Maximum shift of a host atom, gap between filled and empty levels, defect formation energy and outward shift of the neighbours for a set of point defects in crystals that contain oxygen

Calculations with PBEsol, carried out in Quantum ESPRESSO 7.5, yielded the maximum shift of a host atom, gap between filled and empty levels, defect formation energy and outward shift of the neighbours of the 11 point defects in crystals that contain oxygen shown in the table.

```
crystal    crystal structure                                                     defect  max. shift of a host atom (Å)  gap between filled and empty levels (eV)  defect formation energy (eV)  mean outward shift of neighbours (Å)
ZrHfO4                I4_1md                        Zr-on-Hf antisite, cell of 24 atoms                          0.011                                      3.67                         0.417                                   0.0
ZrHf3O8                I-42m          Zr-on-Hf antisite (4-fold site), cell of 24 atoms                          0.015                                      4.37                         0.306                                   0.0
AlInO3              P6_3/mmc                  O vacancy (3-fold site), cell of 29 atoms                          0.042                                      0.88                         6.231                                   0.0
ZrHf2TiO8               C2/m  O vacancy (next to 1 Hf, 1 Ti and 1 Zr), cell of 35 atoms                          0.138                                      0.04                         6.439                                   0.1
Zr2HfTiO8               Cmmm        O vacancy (next to 1 Ti and 2 Zr), cell of 23 atoms                          0.156                                      0.05                         6.567                                   0.0
Zr2SiGeO8                I-4                 O vacancy (next to 1 Si), cell of 23 atoms                          0.193                                      2.03                         5.834                                  -0.2
BaTiSi3O9              P-6c2                        Ti-on-Si antisite, cell of 28 atoms                          0.219                                      3.30                        -0.052                                   0.2
TiGeO4                 F-43m                        Ti-on-Ge antisite, cell of 24 atoms                          0.277                                      3.90                        -4.186                                   0.1
LiAlO2              P4_12_12                               Al vacancy, cell of 31 atoms                          0.312                                      0.31                        13.193                                   0.2
In2MoO6                P-31m                                O vacancy, cell of 26 atoms                          0.630                                      1.30                         3.011                                  -0.3
YAuO2               P6_3/mmc                                O vacancy, cell of 31 atoms                          0.688                                      2.29                         3.766                                  -0.2
```

Crystals with a larger gap between filled and empty levels tend to have a lower defect formation energy. The tendency is not followed by the Al vacancy in LiAlO2 and the O vacancy in ZrHf2TiO8. Although the gap between filled and empty levels of the Al vacancy in LiAlO2 is larger (0.31 eV against 0.04 eV), its defect formation energy is higher than that of the O vacancy in ZrHf2TiO8 (13.193 eV against 6.439 eV). The highest defect formation energy in the table is found for the Al vacancy in LiAlO2 (13.193 eV), the lowest for the Ti-on-Ge antisite in TiGeO4 (-4.186 eV). All defects are taken as neutral. Their energies are given for atoms exchanged with the pure elements.